Work function and mean nearest-neighbour distance of films with (10-10) faces

This table brings together 12 films with (10-10) faces and their work function and mean nearest-neighbour distance. The numbers come from PBEsol calculations run in GPAW.

```
crystal          crystal structure                     film  work function (eV)  mean nearest-neighbour distance (Å)
TaC(10-10)                  P6_3mc                   11.8 Å                4.79                               2.0406
Ge3C(10-10)                 P6_3mc                    9.3 Å                4.77                               2.1063
MoN(10-10)               NiAs type                   10.0 Å                4.24                               2.1116
V3AsP2(10-10)                    –   8 Å, As at the surface                4.81                               2.3428
Pd(10-10)                 P6_3/mmc                    9.5 Å                5.31                               2.6883
ZnAl4Ga5(10-10)                  –   8 Å, Zn at the surface                4.18                               2.7332
LiYSi(10-10)                 P-62m                   18.0 Å                2.98                               2.7433
Ti(10-10)                      hcp                   15.1 Å                3.97                               2.8147
Ag(10-10)                        –  10 Å, Ag at the surface                4.54                               2.8201
SrAs(10-10)                  P-62m                   21.4 Å                2.69                               2.8265
Sc2Al(10-10)              P6_3/mmc                    8.4 Å                3.68                               2.8332
Zr(10-10)                      hcp                   16.5 Å                3.90                               3.1006
```

A larger mean nearest-neighbour distance mostly goes with a smaller work function in this table, although the trend is not strict. Not all crystals follow this pattern. The mean nearest-neighbour distance is larger for Pd(10-10) (2.6883 Å) than for Ge3C(10-10) (2.1063 Å), whereas the work function of Pd(10-10) (5.31 eV) is larger than that of Ge3C(10-10) (4.77 eV). Ag(10-10) is a further exception. Its mean nearest-neighbour distance is larger than that of ZnAl4Ga5(10-10) (2.8201 Å against 2.7332 Å), yet its work function is larger than that of ZnAl4Ga5(10-10) (4.54 eV against 4.18 eV). With mean nearest-neighbour distance values of 2.7332 Å and 2.7433 Å, ZnAl4Ga5(10-10) and LiYSi(10-10) are hard to tell apart, but their work function of 4.18 eV and 2.98 eV sets them clearly apart.